The band gap and lattice parameter a given here for 11 crystals of space group P-43m that contain germanium are results of AM05 calculations run in VASP.

| crystal | band gap (eV) | a (Å) |
|---|---|---|
| Si3Ge5 | 0.31 | 5.60 |
| SiGe4Sn3 | 0.00 | 5.99 |
| Ti4PdPt3Ge4 | 0.86 | 5.90 |
| Si3Ge4Sn | 0.24 | 5.70 |
| SiGe7 | 0.18 | 5.67 |
| GeC7 | 2.24 | 3.85 |
| Zr4PdPt3Ge4 | 1.01 | 6.12 |
| Si4GeC3 | 0.00 | 4.66 |
| Si7Ge | 0.31 | 5.47 |
| Si4Ge3C | 0.00 | 5.23 |
| Hf4PdPt3Ge4 | 0.93 | 6.08 |

- The values of lattice parameter a span from 6.12 Å for Zr4PdPt3Ge4 down to 3.85 Å for GeC7.
- In this set, the lattice parameter a does not follow the band gap in any clear way.
- Along the series Ti4PdPt3Ge4 5.90 Å, Zr4PdPt3Ge4 6.12 Å, Hf4PdPt3Ge4 6.08 Å, the steps down the group change the lattice parameter a in both directions.
- For the 3 crystals that contain carbon, the mean lattice parameter a is 4.58 Å, against 5.82 Å for the rest.